Calculations with vdW-DF-C09, run in SIESTA, supplied the degree of spin polarisation near the Fermi level and maximum atomic spin moment of the 14 crystals of two elements collected in the table below. All values refer to crystal structures that were relaxed beforehand with PBEsol.

```
crystal	structure	degree of spin polarisation (%)	max. spin moment of an atom (μB)
ScCo2	cubic Laves	24.9	0.23
Ni3Ag4	I4/mmm	39.2	0.51
CoMo3	Pm-3n	19.9	0.75
CoCu	CsCl type	73.1	1.35
ScCo5	P6/mmm	64.4	1.35
YCo5	P6/mmm	69.3	1.37
CoCu	P2/m	60.4	1.48
ScFe2	cubic Laves	16.6	1.49
Co2Cu	I4/mcm	70.5	1.59
MnCo7	P4/mmm	13.0	1.63
MnB	Pnma	28.6	1.65
Co2Rh	I4/mcm	33.9	1.71
Co7W	P4/mmm	47.8	1.77
FeNi3	Cu3Au type	57.7	2.75
```

The largest maximum atomic spin moment in the table belongs to FeNi3, at 2.75 μB, while ScCo2 sits at the other end with 0.23 μB. Comparing the maximum atomic spin moment with the degree of spin polarisation near the Fermi level reveals no obvious pattern among these crystals. Close as CoCu (P2/m) and ScFe2 are in maximum atomic spin moment (1.48 μB and 1.49 μB), they stand well apart in degree of spin polarisation near the Fermi level: 60.4 % for CoCu (P2/m), 16.6 % for ScFe2.